In the table that follows, each of 9 films that contain cobalt is listed with its mean nearest-neighbour distance, electron affinity and ionisation energy, as calculated in VASP with r2SCAN.

| crystal | crystal structure | film | mean nearest-neighbour distance (Å) | electron affinity (eV) | ionisation energy (eV) |
|---|---|---|---|---|---|
| Rb2NaCoF6(110) | Fm-3m | 6.1 Å | 2.1139 | 5.24 | 6.268 |
| Ta2CoO6(001) | P4_2/mnm | 18.0 Å | 1.9376 | 4.94 | 5.964 |
| VCoSi(110) | half-Heusler | 11.4 Å | 2.2769 | 4.42 | 4.476 |
| TiCoSb(110) | half-Heusler | 12.5 Å | 2.4477 | 4.07 | 4.418 |
| TiCoBi(110) | half-Heusler | 8.4 Å | 2.4107 | 3.91 | 4.297 |
| ZrCoSb(110) | half-Heusler | 8.6 Å | 2.5094 | 3.87 | 4.054 |
| Na3In2CoO6(010) | C2/m | 9.4 Å | 2.0827 | 2.96 | 4.086 |
| Cs2ScCoBr6(10-10) | P-3m1 | 19.7 Å | 2.8692 | 2.40 | 3.482 |
| Sr4CoCuN4(100) | C2/m | 6.2 Å | 2.1062 | 1.71 | 1.923 |

If we order the crystals by ionisation energy, the electron affinity mostly increases along the list, so a higher ionisation energy tends to come with a larger electron affinity. Na3In2CoO6(010) and ZrCoSb(110) go against this tendency. Na3In2CoO6(010) has the higher ionisation energy (4.086 eV against 4.054 eV), yet its electron affinity is smaller: 2.96 eV against 3.87 eV.